**Elastic constant C12, shear modulus and Poisson's ratio across a set of crystals that contain cobalt**

The table summarizes PET-OMat-S results from UPET for the elastic constant C12, shear modulus and Poisson's ratio of 10 crystals that contain cobalt.

| crystal | structure | C12 (GPa) | shear modulus (GPa) | Poisson's ratio |
|---|---|---|---|---|
| Al3CoNiIr | P3m1 | 131.35 | 52.90 | 0.37 |
| AlCo4Mo | F-43m | 164.82 | 84.85 | 0.32 |
| MnFe2CoPt2 | P4/mmm | 116.65 | 68.50 | 0.33 |
| MnCoPt2 | P3m1 | 155.08 | 44.65 | 0.38 |
| Nb2Co3Ni | P6_3/mmc | 137.27 | 76.55 | 0.33 |
| TiAl2Co | R-3m | 74.33 | 40.26 | 0.34 |
| Co3Pd3Pt2 | P4mm | 145.67 | 75.71 | 0.31 |
| CoCu2GeTe4 | I-42m | 33.58 | 13.82 | 0.33 |
| CoNi2Cu | I-4m2 | 160.05 | 77.06 | 0.32 |
| CoPt3 | Cu3Au type | 177.19 | 80.51 | 0.33 |

There is a general trend for the elastic constant C12 to be higher where the shear modulus is higher. Not every crystal follows this pattern. Compare MnFe2CoPt2 and MnCoPt2, whose shear modulus values are 68.50 GPa and 44.65 GPa, respectively. Although the shear modulus of MnFe2CoPt2 is higher, its elastic constant C12 (116.65 GPa) is lower than that of MnCoPt2 (155.08 GPa). The shear modulus spans from 13.82 GPa for CoCu2GeTe4 up to 84.85 GPa for AlCo4Mo.